The table below gives the formation energy and lattice parameter a of 8 crystals of space group P4mm, calculated with rVV10 in the unnamed plane-wave code. I should add that the mean atomic mass comes from the formula, not from the calculations.

```
crystal     formation energy (eV/atom)  mean atomic mass (u)  a (Å)
GeSn3O4                         -1.376                    62  3.834
Sn5Pb3O8                        -1.357                    84  3.950
ZnPbO2                          -1.172                    76  4.046
HfGe3Sn2O9                      -1.707                    52  4.057
MgCd3Cu2O6                      -0.970                    49  4.059
MgCd3Ge2O6                      -1.126                    50  4.102
GePbSe2                         -0.221                   109  5.172
CdPbSe2                         -0.312                   119  5.365
```

Of the crystals in the table, CdPbSe2 has the largest lattice parameter a, at 5.365 Å, and GeSn3O4 has the smallest lattice parameter a, at 3.834 Å. The formation energy and the lattice parameter a tend to rise together: crystals with a higher formation energy mostly show a larger lattice parameter a. An exception can be seen in Sn5Pb3O8, whose formation energy (-1.357 eV/atom) is higher than that of HfGe3Sn2O9 (-1.707 eV/atom), while its lattice parameter a (3.950 Å) is smaller than that of HfGe3Sn2O9 (4.057 Å). The mean lattice parameter a is 4.633 Å for the 4 crystals that contain lead, against 4.013 Å for the rest.